The table below lists lattice parameter b, lattice parameter c and mean nearest-neighbour distance for 7 crystals of space group I2_12_12_1 that contain phosphorus. All values were calculated with GFN1-xTB in tblite.

```
crystal      b (Å)  c (Å)  mean nearest-neighbour distance (Å)
ScAlGa2P4   5.5888  21.77                                 2.39
Al4AsP3     5.5560  22.21                                 2.39
Al3InAs2P2  5.6690  22.50                                 2.40
AlGa3As2P2  5.6719  22.61                                 2.43
AlIn3P4     5.8684  23.30                                 2.48
In4AsP3     5.9948  23.97                                 2.59
In4As3P     6.0439  24.19                                 2.61
```

Crystals with a larger lattice parameter c mostly have a larger mean nearest-neighbour distance as well. It is a tendency, not a strict rule.